### Outward shift of the neighbours and maximum shift of a host atom of aluminium vacancies

The table below lists the outward shift of the neighbours and maximum shift of a host atom of 8 aluminium vacancies, calculated with PBEsol in VASP 6.6.1.

```
crystal,crystal structure,defect,mean outward shift of neighbours (Å),max. shift of a host atom (Å)
AlIn2Cu3O6,P-3m1,"Al vacancy, cell of 47 atoms",0.25,0.3
Ba2TaAlO6,P4/mmm,"Al vacancy, cell of 39 atoms",0.22,0.2
Al2B3N5,R3m,"Al vacancy (site 1 of 2), cell of 39 atoms",0.05,0.1
Al2O3,R3m,"Al vacancy (5-fold site), cell of 34 atoms",0.05,0.2
AlPt3,I4/mcm,"Al vacancy, cell of 31 atoms",-0.02,0.2
MgAl3,Cmmm,"Al vacancy (next to 10 Al and 2 Mg), cell of 31 atoms",-0.02,0.1
Al3Pd2,C2/m,"Al vacancy (11-fold site), −1.5% biaxial strain in the (11-20) plane, cell of 29 atoms",-0.03,0.1
Al2SbAs,P3m1,"Al vacancy (next to 1 As and 3 Sb), cell of 35 atoms",-0.36,0.4
```

Across the table, the maximum shift of a host atom gave no clear indication of the outward shift of the neighbours. Averaged over the 3 crystals that contain oxygen, the outward shift of the neighbours was 0.17 Å. For the remaining crystals the mean was -0.08 Å. At the top of the range for outward shift of the neighbours was the Al vacancy in AlIn2Cu3O6 with 0.25 Å. At the bottom was the Al vacancy in Al2SbAs with -0.36 Å.